### Values of elastic constant C12 and longitudinal speed of sound for crystals that contain indium

We calculated elastic constant C12 and longitudinal speed of sound for 8 crystals that contain indium. The method was PET-OMat-S and the program was UPET. The results are collected in the table below.

| crystal | structure | C12 (GPa) | longitudinal speed of sound (km/s) |
|---|---|---|---|
| Mg3In | Cu3Au type | 28 | 4.0 |
| In3BP4 | P-43m | 55 | 5.3 |
| ScIn2N3 | P-3m1 | 108 | 6.5 |
| InTlCu2S4 | I-4 | 50 | 4.1 |
| LiIn | CsCl type | 23 | 3.3 |
| In2CdSnP4 | I-42m | 43 | 4.6 |
| YMgInAu | F-43m | 58 | 3.4 |
| ScInN2 | P-4m2 | 63 | 6.1 |

Of all the crystals here, ScIn2N3 has the highest longitudinal speed of sound, with 6.5 km/s. The lowest longitudinal speed of sound is found for LiIn, with 3.3 km/s. Compare the columns for elastic constant C12 and longitudinal speed of sound. Where the elastic constant C12 is higher, the longitudinal speed of sound is mostly higher too. Not every pair fits. Compare YMgInAu (elastic constant C12 58 GPa, longitudinal speed of sound 3.4 km/s) with In2CdSnP4 (elastic constant C12 43 GPa, longitudinal speed of sound 4.6 km/s). The elastic constant C12 is higher for YMgInAu, and yet the longitudinal speed of sound is lower.